Computed values of volume per atom and transverse speed of sound for crystals of space group Cmmm

The following values of volume per atom and transverse speed of sound were obtained from PET-OMat-S calculations in UPET 0.3.1 for 12 crystals of space group Cmmm.

| crystal | volume per atom (Å³) | transverse speed of sound (km/s) |
|---|---|---|
| Sc3GaN4 | 11.2 | 5.0 |
| Cr5Fe | 11.5 | 3.7 |
| Cr5Ni | 11.5 | 3.3 |
| AlNiCu2 | 12.1 | 2.4 |
| MnNi2Pt | 12.8 | 2.6 |
| TaCo2Mo | 13.5 | 2.5 |
| Ti2Al2CoNiRh2 | 13.6 | 2.9 |
| ZrHfTi2N2 | 14.1 | 3.4 |
| MnAu5 | 17.5 | 1.1 |
| ScTaIn2 | 20.8 | 2.2 |
| LiY2MgNi | 23.1 | 2.1 |
| Cs2Pb2BrCl5 | 38.7 | 1.4 |

Among these crystals, the volume per atom of Cs2Pb2BrCl5 is the largest, at 38.7 Å³. That of Sc3GaN4 is the smallest, at 11.2 Å³. As a general tendency, the transverse speed of sound is lower where the volume per atom is larger. One exception concerns ZrHfTi2N2 and AlNiCu2. The volume per atom is larger for ZrHfTi2N2 (14.1 Å³) than for AlNiCu2 (12.1 Å³), while the transverse speed of sound of ZrHfTi2N2, at 3.4 km/s, is higher than that of AlNiCu2, at 2.4 km/s.